## Density of states near the Fermi level and work function of films that contain niobium

For 9 films that contain niobium I have computed the density of states near the Fermi level and work function with PBEsol, using GPAW. The results are collected in the table below.

```
crystal,crystal structure,film,DOS within 0.2 eV of the Fermi level (states/eV per atom),work function (eV)
Nb4Mo2C3(10-10),–,"8 Å, Mo at the surface",0.785,3.8
Nb2CrFe(110),P4/mmm,4.3 Å,1.274,4.4
Nb2Al3W3(100),–,"8 Å, W at the surface",0.755,4.9
Nb2AlC(10-10),P6_3/mmc,8.0 Å,0.639,4.2
Sc2TiNbGa4(110),–,"8 Å, Ti at the surface",0.930,3.8
HfNb2(11-20),P-3m1,9.4 Å,1.416,4.5
Nb2N3(10-10),P-3m1,10.4 Å,0.305,3.5
YNbPd(110),–,"9 Å, Pd at the surface",1.077,3.4
TiNbAl2Ag4(110),–,"8 Å, Nb at the surface",0.824,4.4
```

I can see no clear relation between work function and density of states near the Fermi level in this table.